A computational survey of elastic constant C12, elastic constant C33 and Young's modulus in crystals that contain cobalt

Calculated values of the elastic constant C12, elastic constant C33 and Young's modulus are presented for 14 crystals that contain cobalt. The calculations were carried out with MACE at the MACE-MPA-0 level.

```
crystal              C12 (GPa)  C33 (GPa)  Young's modulus (GPa)
FeCoB2 (I-4m2)             205      439.4                  360.8
MnFeCo3Ni3 (R-3m)          123      373.1                  236.6
Co2NiRu (P4/mmm)           164      334.4                  297.9
FeCo2Ni3 (P4mm)             83      275.9                  238.0
AlCoRuSn (P4mm)            124      264.8                  210.2
AlCoCu (P3m1)               94      259.8                  147.7
Al7Co4Cu3 (P3m1)            95      247.5                  136.3
FeCoPd2 (I-4m2)            175      241.5                  157.3
Hf2CoAuSn2 (R3m)           102      198.8                  139.7
MgZn4CoO6 (P3m1)           110      187.2                  110.8
Hf12CoAgBi4 (P-62m)         96      132.0                  122.5
Co2BrN (P3m1)               58      106.0                   71.2
Sc2InCo (P4/mmm)            39       98.1                   97.5
La7Co3 (P6_3mc)             34       61.2                   39.8
```

On the whole, the data show a positive tendency, with a higher Young's modulus mostly found alongside a higher elastic constant C33. MnFeCo3Ni3 and Co2NiRu run counter to this tendency. The elastic constant C33 of MnFeCo3Ni3 (373.1 GPa) exceeds that of Co2NiRu (334.4 GPa), whereas the Young's modulus of MnFeCo3Ni3 (236.6 GPa) is lower than that of Co2NiRu (297.9 GPa). A mean Young's modulus of 257.5 GPa is obtained for the 3 crystals that contain nickel, as opposed to 144.9 GPa for the rest of the set.